### A table of minimum direct gaps for crystals of space group R3m

We calculated the minimum direct gaps of 8 crystals of space group R3m with HSE06, using the unnamed plane-wave code, and list them in the table. Before these calculations, the structures were relaxed with PBE+D3(BJ), which is not the method used for the values themselves. The column with the mean atomic mass comes from the formula of each crystal, not from the calculations.

<table>
<tr><th>crystal</th><th>mean atomic mass (u)</th><th>minimum direct gap (eV)</th></tr>
<tr><td>BiSbTe2Se</td><td>133.0</td><td>0.273</td></tr>
<tr><td>Bi2TeSeS</td><td>131.3</td><td>1.292</td></tr>
<tr><td>WTeSe</td><td>130.1</td><td>1.915</td></tr>
<tr><td>ScBiTe2Se</td><td>117.6</td><td>0.946</td></tr>
<tr><td>TaBiC2</td><td>103.5</td><td>1.689</td></tr>
<tr><td>TaSbC2</td><td>81.7</td><td>2.041</td></tr>
<tr><td>Sc2TeSeS</td><td>65.7</td><td>2.262</td></tr>
<tr><td>CaMg2HgO4</td><td>44.2</td><td>2.688</td></tr>
</table>

The largest minimum direct gap belongs to CaMg2HgO4 (2.688 eV) and the smallest to BiSbTe2Se (0.273 eV). Crystals with a larger minimum direct gap tend to have a lower mean atomic mass.

Bi2TeSeS and ScBiTe2Se provide a counterexample. The minimum direct gap of Bi2TeSeS is larger (1.292 eV against 0.946 eV), but the mean atomic mass of Bi2TeSeS is higher (131.3 u against 117.6 u). Among the crystals, 4 contain bismuth. Their minimum direct gap averages 1.050 eV, while that of the others averages 2.227 eV.